Listed below are 17 crystals that contain tellurium. Their volume per atom, Debye temperature and Poisson's ratio were calculated in UPET with PET-OMat-S.

```
crystal      structure  volume per atom (Å³)  elastic Debye temperature (K)  Poisson's ratio
HgPb2Te3          Imm2                34.792                          117.0           0.2560
Ge2BiSb3Te8         Cm                31.339                          124.2           0.3666
TiWSnTe6            Cm                29.150                          133.5           0.2274
Hg3Te2S           P3m1                33.554                          138.0           0.3403
Hg4Te3Se         P-43m                35.372                          141.2           0.3181
ZrMoTe8           P422                30.516                          179.2           0.2088
Zn2Cd2Te3Se       P3m1                31.380                          180.3           0.3224
Cd6Te2SeS3        P31m                29.985                          180.4           0.3533
Pb4TeSeS2         Cmmm                30.015                          183.9           0.2934
Sn4Te2SeS         P2/m                29.470                          207.8           0.2937
Ag4TeSe2S3        C2/m                20.702                          209.2           0.3682
Ba2Sr2TeSe3       P4mm                36.360                          214.4           0.2441
ThAsTe          P4/nmm                27.591                          226.1           0.2787
ZnTe         rock salt                24.186                          232.6           0.2924
GeTe         rock salt                27.013                          236.8           0.1821
Zn4TeSeS2         P3m1                23.314                          273.6           0.2970
Mg3Te2S           C2/m                23.687                          319.8           0.2437
```

Poisson's ratio ranges from 0.1821 for GeTe to 0.3682 for Ag4TeSe2S3. No clear link between Poisson's ratio and Debye temperature appears here. For Ba2Sr2TeSe3 and Mg3Te2S, Poisson's ratio is nearly equal at 0.2441 and 0.2437, yet Debye temperature is 214.4 K and 319.8 K. The calculations leave open whether every crystal here can be made. Some are known only on paper.